## Crystals of space group Immm and their computed net spin moment per atom and density of states near the Fermi level

The table below lists net spin moment per atom and density of states near the Fermi level for 6 crystals of space group Immm, all calculated with PBEsol in FLEUR MaX-R8.1. The crystal structures had been relaxed beforehand, using PBE.

```json
[
  {"crystal": "Mn2Fe3", "net moment per atom (μB)": 0.238, "DOS within 0.2 eV of the Fermi level (states/eV per atom)": 1.8},
  {"crystal": "Ni4Pd", "net moment per atom (μB)": 0.598, "DOS within 0.2 eV of the Fermi level (states/eV per atom)": 1.7},
  {"crystal": "Ni2Pd", "net moment per atom (μB)": 0.579, "DOS within 0.2 eV of the Fermi level (states/eV per atom)": 1.7},
  {"crystal": "Ni2Pt", "net moment per atom (μB)": 0.578, "DOS within 0.2 eV of the Fermi level (states/eV per atom)": 1.5},
  {"crystal": "MnFeCo2", "net moment per atom (μB)": 2.142, "DOS within 0.2 eV of the Fermi level (states/eV per atom)": 1.1},
  {"crystal": "Mn2Pt", "net moment per atom (μB)": 2.579, "DOS within 0.2 eV of the Fermi level (states/eV per atom)": 1.0}
]
```

Of all entries, Mn2Pt has the largest net spin moment per atom, at 2.579 μB, and Mn2Fe3 the smallest, at 0.238 μB. If you compare crystals two at a time, the one with the higher density of states near the Fermi level mostly has the smaller net spin moment per atom.

The tendency does not hold for Ni4Pd compared with Ni2Pt. Although the density of states near the Fermi level of Ni4Pd is higher, at 1.7 states/eV per atom against 1.5 states/eV per atom, its net spin moment per atom of 0.598 μB is larger than the 0.578 μB of Ni2Pt. The 3 crystals that contain nickel have a mean net spin moment per atom of 0.585 μB, and the others one of 1.653 μB.